### Silicon vacancies: maximum shift of a host atom, outward shift of the neighbours and defect formation energy from calculations

The table below lists 17 silicon vacancies with their maximum shift of a host atom, outward shift of the neighbours and defect formation energy. All of these values come from MACE-MPA-0 calculations run in MACE 0.3.16.

```
crystal    crystal structure                                                               defect  max. shift of a host atom (Å)  mean outward shift of neighbours (Å)  defect formation energy (eV)
TiSi4C5                   Cm                           Si vacancy (site 4 of 4), cell of 29 atoms                          0.393                                 0.374                          5.89
SiPbC2                  P3m1                           Si vacancy (site 1 of 2), cell of 31 atoms                          0.458                                 0.339                          5.43
MgSiN2                Pna2_1                                         Si vacancy, cell of 31 atoms                          0.227                                 0.148                         12.00
Nb2WSi3C6               P3m1                           Si vacancy (site 1 of 3), cell of 47 atoms                          0.162                                 0.144                          5.36
Ni3Si                 P4/mmm  Si vacancy, +2% biaxial strain in the (001) plane, cell of 31 atoms                          0.049                                 0.004                          3.11
Ta3Si4Ge2                 C2                 Si vacancy (next to 5 Si and 5 Ta), cell of 26 atoms                          0.120                                −0.016                          1.74
WMoSi4                P2_1/m            Si vacancy (next to 3 Mo, 5 Si and 2 W), cell of 23 atoms                          0.099                                −0.016                          2.04
Co4Si3Ge                  R3                                         Si vacancy, cell of 31 atoms                          0.144                                −0.016                          1.77
TaW2MoSi8               P2/m      Si vacancy (next to 1 Mo, 5 Si, 2 Ta and 2 W), cell of 23 atoms                          0.109                                −0.018                          2.01
CrCo3Si4                  R3           Si vacancy (next to 6 Co, 1 Cr and 6 Si), cell of 31 atoms                          0.117                                −0.019                          2.43
HfSi3O8                   C2                           Si vacancy (site 2 of 2), cell of 23 atoms                          1.355                                −0.105                         13.08
Mn3Si                  Fm-3m                                         Si vacancy, cell of 31 atoms                          0.115                                −0.115                          1.77
Si                      C2/m                           Si vacancy (site 2 of 4), cell of 47 atoms                          0.300                                −0.139                          2.60
NiSi3P4                I-42m                           Si vacancy (site 1 of 2), cell of 31 atoms                          0.178                                −0.178                          0.64
Si3Sn2                   R3m                           Si vacancy (site 2 of 6), cell of 29 atoms                          0.436                                −0.380                          1.09
Si3P4                  I-43d                                         Si vacancy, cell of 27 atoms                          1.162                                −0.463                          0.15
SiS                        –                                  Si vacancy, sheet, cell of 47 atoms                          0.954                                −0.670                          1.66
```

Of all the crystals here, the Si vacancy in TiSi4C5 has the largest outward shift of the neighbours, at 0.374 Å, and the Si vacancy in SiS has the smallest, at −0.670 Å. If you sort by outward shift of the neighbours, the defect formation energy tends to climb along with it. It is a tendency, not a strict rule. Not every pair fits. For the Si vacancy in Ta3Si4Ge2 the outward shift of the neighbours is −0.016 Å and for the Si vacancy in Si it is −0.139 Å, so the Si vacancy in Ta3Si4Ge2 is ahead there. Its defect formation energy, however, is lower: 1.74 eV for the Si vacancy in Ta3Si4Ge2, 2.60 eV for the Si vacancy in Si. If we split the table, the 3 crystals that contain carbon average 0.286 Å in outward shift of the neighbours, and the others average −0.142 Å.